# Change in volume per atom and distance to the site's neighbours for a set of point defects in crystals that contain carbon

The change in volume per atom and distance to the site's neighbours given here for 14 point defects in crystals that contain carbon are calculated values, obtained with PBEsol in the unnamed plane-wave code.

```json
[
  {"crystal": "WC", "crystal structure": "Immm", "defect": "Ge-doped, −1.5% biaxial strain in the (110) plane, cell of 32 atoms", "change in volume (%)": 3.52, "mean distance to neighbours (Å)": 2.44},
  {"crystal": "Ge7SnC4", "crystal structure": "Cm", "defect": "8.33% Ga", "change in volume (%)": 3.17, "mean distance to neighbours (Å)": 2.34},
  {"crystal": "Al6C3N2", "crystal structure": "R-3m", "defect": "P-doped, cell of 44 atoms", "change in volume (%)": 2.72, "mean distance to neighbours (Å)": 2.19},
  {"crystal": "Al4C3", "crystal structure": "R-3m", "defect": "Se-doped, cell of 49 atoms", "change in volume (%)": 1.60, "mean distance to neighbours (Å)": 1.81},
  {"crystal": "TaVC2", "crystal structure": "R-3m", "defect": "Zr-doped, cell of 28 atoms", "change in volume (%)": 1.00, "mean distance to neighbours (Å)": 2.24},
  {"crystal": "NbVC2", "crystal structure": "P-6m2", "defect": "B-doped, cell of 36 atoms", "change in volume (%)": 0.83, "mean distance to neighbours (Å)": 2.20},
  {"crystal": "Si5C", "crystal structure": "I-4m2", "defect": "Ge-doped, cell of 54 atoms", "change in volume (%)": 0.22, "mean distance to neighbours (Å)": 2.32},
  {"crystal": "Ti10Ga6C", "crystal structure": "P-31m", "defect": "3.33% Ta", "change in volume (%)": 0.18, "mean distance to neighbours (Å)": 2.67},
  {"crystal": "Hf3Ta3BC5", "crystal structure": "Cm", "defect": "O-doped, cell of 36 atoms", "change in volume (%)": 0.09, "mean distance to neighbours (Å)": 2.34},
  {"crystal": "Ti3AlC", "crystal structure": "Pm-3m", "defect": "Ga-doped, cell of 40 atoms", "change in volume (%)": -0.21, "mean distance to neighbours (Å)": 2.91},
  {"crystal": "ZrTa4C5", "crystal structure": "R-3m", "defect": "N-doped, cell of 40 atoms", "change in volume (%)": -0.27, "mean distance to neighbours (Å)": 2.27},
  {"crystal": "GaMo2C", "crystal structure": "P6_3/mmc", "defect": "Zn-doped, cell of 32 atoms", "change in volume (%)": -0.27, "mean distance to neighbours (Å)": 2.89},
  {"crystal": "Si3SnC4", "crystal structure": "P3m1", "defect": "Ga-doped, −1.5% biaxial strain in the (0001) plane, cell of 32 atoms", "change in volume (%)": -0.44, "mean distance to neighbours (Å)": 1.99},
  {"crystal": "Ta2Nb2C3", "crystal structure": "R3m", "defect": "Mn-doped, cell of 28 atoms", "change in volume (%)": -1.49, "mean distance to neighbours (Å)": 2.02}
]
```

Values of change in volume per atom extend from -1.49 %, calculated for Mn-doped Ta2Nb2C3, up to 3.52 %, calculated for Ge-doped WC. The distance to the site's neighbours and the change in volume per atom vary largely independently of each other in the table. Ge7SnC4 with 8.33% Ga and Ge-doped Si5C are nearly alike in distance to the site's neighbours (2.34 Å and 2.32 Å) yet differ clearly in change in volume per atom (3.17 % and 0.22 %). The mean change in volume per atom is -0.17 % among the 4 crystals that contain tantalum and 1.13 % among the others.